Calculations with MACE-MPA-0 in MACE gave the defect formation energy and outward shift of the neighbours of 10 point defects in crystals that contain antimony, which are listed in the table.

```
crystal      crystal structure                                                defect  defect formation energy (eV)  mean outward shift of neighbours (Å)
Zr3Ni3Sb4                I-43d                   Ni-on-Zr antisite, cell of 40 atoms                         2.593                                  0.01
Al3In3SbAs5                 Cm  As vacancy (next to 2 Al and 2 In), cell of 35 atoms                         2.354                                 -0.43
Al2InSb3                  P3m1           Sb vacancy (next to 4 Al), cell of 23 atoms                         3.181                                  0.27
Sb4Te3Se3                    –     Te vacancy (site 1 of 3), sheet, cell of 19 atoms                         1.068                                 -0.01
GaSb3Te2Se4                  –     Sb vacancy (site 2 of 3), sheet, cell of 19 atoms                         1.001                                 -0.25
ThSbSe                  P4/nmm                          Se vacancy, cell of 23 atoms                         4.209                                  0.05
GaIn2SbAs2                P3m1                   As-on-Ga antisite, cell of 24 atoms                         1.252                                  0.07
InAlSb2                  P-4m2                   Sb-on-In antisite, cell of 32 atoms                         1.006                                  0.08
LiPd2Sb                Heusler                          Li vacancy, cell of 31 atoms                         1.455                                  0.01
GaAlSb2                   P3m1                   Sb-on-Ga antisite, cell of 36 atoms                         1.054                                  0.19
```

Across the entries, the outward shift of the neighbours and the defect formation energy varied without a clear pattern between them. Of all entries, the Sb vacancy in Al2InSb3 gave the largest outward shift of the neighbours (0.27 Å) and the As vacancy in Al3In3SbAs5 the smallest (-0.43 Å). Defect energies were given for neutral defects, with atoms exchanged against the pure elements.